Calculations with VASP 6.6.1 at the LDA level furnish the densities of states near the Fermi level of the 13 crystals that contain gallium collected in the following table. The mean atomic mass is not a result of the calculations but follows directly from the chemical formula.

```
crystal      structure  DOS within 0.2 eV of the Fermi level (states/eV per atom)  mean atomic mass (u)
La2GaCdAg4        R-3m                                                      0.542                   111
GaInSb2            R3m                                                      0.026                   107
ZnGaNiBi          P3m1                                                      0.372                   101
Ga2GeTe            R3m                                                      0.076                    85
Ga4CuRu           Pmmm                                                      0.354                    74
GaGeBiS4         I-4m2                                                      0.179                    69
GaIn3P4          I-43m                                                      0.373                    67
YTi2Ga4         I4/mmm                                                      0.778                    66
NaZn2Ga2        I4/mmm                                                      0.414                    59
GaSbN2           P-4m2                                                      0.390                    55
Al2Ga3As2N3        R3m                                                      0.185                    45
GaB2SbN2          P3m1                                                      0.157                    40
Al2Ga2PN3         Pmm2                                                      0.049                    33
```

Knowing the density of states near the Fermi level of a crystal in this set would tell one little about its mean atomic mass. No crystal in the table exceeds YTi2Ga4 in density of states near the Fermi level (0.778 states/eV per atom), and none falls below GaInSb2 (0.026 states/eV per atom). A similar density of states near the Fermi level does not guarantee a similar mean atomic mass: ZnGaNiBi (0.372 states/eV per atom) and GaIn3P4 (0.373 states/eV per atom) have mean atomic masses of 101 u and 67 u respectively. The calculations leave open whether every crystal considered here can be produced, and certain of them are known only as hypothetical structures.